Using GPAW 26.7.0 at the SCAN level, we computed the Fermi velocity and density of states near the Fermi level of 6 crystals that contain cadmium. The table collects these results. Before the calculations, all structures were relaxed with a different method, r2SCAN. Mind that the mean atomic mass was not calculated in the same sense as the other columns: it is fixed by the chemical formula.

| crystal | structure | mean Fermi velocity (×10⁵ m/s) | mean atomic mass (u) | DOS within 0.2 eV of the Fermi level (states/eV per atom) |
|---|---|---|---|---|
| TiCd | R-3m | 2.9 | 80.1 | 0.80 |
| TiCd | P4/nmm | 3.7 | 80.1 | 0.58 |
| ZnCdTe2 | P4/mmm | 5.1 | 108.2 | 0.45 |
| CdSnTeSe | P4/mmm | 7.4 | 109.4 | 0.19 |
| CdPtSi | half-Heusler | 10.0 | 111.9 | 0.40 |
| CdTe | rock salt | 5.4 | 120.0 | 0.44 |

The density of states near the Fermi level ranges from 0.19 states/eV per atom for CdSnTeSe to 0.80 states/eV per atom for TiCd (R-3m). In most cases, the crystal with the higher density of states near the Fermi level has the lower Fermi velocity. CdPtSi and CdSnTeSe go against this. The density of states near the Fermi level is higher for CdPtSi (0.40 states/eV per atom) than for CdSnTeSe (0.19 states/eV per atom), whereas the Fermi velocity of CdPtSi, 10.0 ×10⁵ m/s, is higher than that of CdSnTeSe, 7.4 ×10⁵ m/s. If we take only the 3 crystals that contain tellurium, we find a mean density of states near the Fermi level of 0.36 states/eV per atom, compared with 0.59 states/eV per atom for all others.